### Crystals of space group R3m that contain lead: calculated densities

Listed below are 11 crystals of space group R3m that contain lead together with their densities. These values were obtained from calculations with PET-MAD-S 1.6 performed in UPET 0.3.1. The mean atomic mass required no calculation of the crystal and was obtained from the formula alone.

```
crystal,density (g/cm³),mean atomic mass (u)
Zn3PbTe2Se2,5.6,102
Zn4PbTe4Se,5.8,106
Hg3PbTe2Se2,9.2,153
Cd3PbTe2Se2,7.3,120
Sn2Pb2SeS3,6.5,103
Hg2SnPb2S5,7.6,109
Pd5SnPb,11.3,123
Si3Ge4Pb2C,5.8,80
Si3Sn2Pb3,6.2,118
MgPbAsP,5.0,84
ZnPbSe2,6.0,108
```

The highest density in the table was found for Pd5SnPb (11.3 g/cm³), the lowest for MgPbAsP (5.0 g/cm³). The density and the mean atomic mass tended to rise together: where the density was higher, the mean atomic mass was usually higher as well. This did not hold for Sn2Pb2SeS3 and ZnPbSe2. The density of Sn2Pb2SeS3, 6.5 g/cm³, exceeded that of ZnPbSe2, 6.0 g/cm³, but the mean atomic mass of Sn2Pb2SeS3 was lower, at 103 u against 108 u. ZnPbSe2 was less dense than Sn2Pb2SeS3 even though its atoms were heavier. The explanation was the volume per atom, which was 29.938 Å³ for ZnPbSe2 compared with 26.431 Å³ for Sn2Pb2SeS3. In the series Zn3PbTe2Se2 5.6 g/cm³, Cd3PbTe2Se2 7.3 g/cm³, Hg3PbTe2Se2 9.2 g/cm³, where a single element was replaced by the next one down its group, the density rose at each step.